## Results for crystals of space group R-3m: Young's modulus, minimum optical phonon frequency and Debye temperature

Using MACE with MACE-MPA-0, we computed the Young's modulus, minimum optical phonon frequency and Debye temperature of 18 crystals of space group R-3m. The table gives the values.

```
crystal     Young's modulus (GPa)  min. optical phonon at Γ (cm⁻¹)  elastic Debye temperature (K)
NbGeO4                        204                             -211                            544
Sn3PbS4                        58                              -33                            224
Ge4SnSe5                       75                              -31                            262
Cs5AuSb2                       16                               23                            101
Li4HgP2                        48                               29                            284
Cd2SeS                         73                               37                            251
LaNd                           45                               45                            166
Y4CdAgHg2                      70                               47                            207
Zr2TiMo2N5                    243                               52                            526
LaCdPO                        106                               66                            314
Ca3ZnO4                       119                               76                            476
Cu7Mo6                        214                               77                            402
CoCu3                         146                               79                            366
Zr5C2N3                       414                               99                            699
TaVGe2                        144                              115                            314
Ti3AlN4                       367                              128                            850
MgAl2N2                       192                              147                            720
SiGe5N8                       382                              158                            788
```

At the top of the range for minimum optical phonon frequency was SiGe5N8 with 158 cm⁻¹. At the bottom was NbGeO4 with -211 cm⁻¹. In most cases, the crystals with the higher minimum optical phonon frequency also showed the higher Debye temperature. Comparing Y4CdAgHg2 with NbGeO4 gave an exception. Y4CdAgHg2 had a higher minimum optical phonon frequency, 47 cm⁻¹ against -211 cm⁻¹, and still a Debye temperature that was lower, 207 K against 544 K. The mean minimum optical phonon frequency was 117 cm⁻¹ among the 5 crystals that contain nitrogen and 25 cm⁻¹ among the rest.

A negative entry in the phonon table marked an imaginary frequency, and such an entry showed that the structure was not stable in this form. The calculations did not establish that every crystal here can be made. Several are so far only on paper.